## Table of calculated maximum shift of a host atom and outward shift of the neighbours for point defects in crystals that contain germanium

Calculations with LDA in GPAW were carried out for 10 point defects in crystals that contain germanium. The table gives the resulting maximum shift of a host atom and outward shift of the neighbours.

| crystal | crystal structure | defect | max. shift of a host atom (Å) | mean outward shift of neighbours (Å) |
|---|---|---|---|---|
| SiGe3Se4S4 | P1 | Ge vacancy (site 1 of 3), cell of 35 atoms | 1.627 | -0.550 |
| SiGe2Sn | Cm | Si vacancy (site 2 of 3), cell of 23 atoms | 2.135 | -0.538 |
| Si4Ge3Sn | Pmm2 | Si vacancy (site 3 of 4), cell of 31 atoms | 0.443 | -0.296 |
| Si2GeSn | P-4m2 | Si vacancy, +2.4% biaxial strain in the (001) plane, cell of 31 atoms | 0.363 | -0.225 |
| GeC7 | P-43m | C vacancy (next to 3 C and 1 Ge), cell of 31 atoms | 0.794 | -0.085 |
| SiGe9 | R3m | Si-on-Ge antisite (site 5 of 9), cell of 30 atoms | 0.039 | -0.037 |
| SiGe3 | C2/m | Si-on-Ge antisite (next to 4 Ge), +1% biaxial strain in the (11-20) plane, cell of 32 atoms | 0.043 | -0.033 |
| Ge2SnTe2Se | P3m1 | Sn vacancy, cell of 23 atoms | 0.240 | 0.062 |
| Si2GeC | Cm | Si-on-C antisite (site 3 of 3), cell of 36 atoms | 0.349 | 0.288 |
| Si3Ge2C | P3m1 | Si-on-C antisite, cell of 24 atoms | 0.345 | 0.345 |

At the two ends of the range in maximum shift of a host atom are the Si-on-Ge antisite in SiGe9, with 0.039 Å, and the Si vacancy in SiGe2Sn, with 2.135 Å. A larger outward shift of the neighbours mostly goes together with a smaller maximum shift of a host atom in this table. The tendency does not hold for the Si-on-C antisite in Si2GeC and the Si-on-Ge antisite in SiGe9: with 0.288 Å the outward shift of the neighbours of the Si-on-C antisite in Si2GeC is larger than the -0.037 Å of the Si-on-Ge antisite in SiGe9, while the maximum shift of a host atom of the Si-on-C antisite in Si2GeC, 0.349 Å, is larger than that of the Si-on-Ge antisite in SiGe9, 0.039 Å.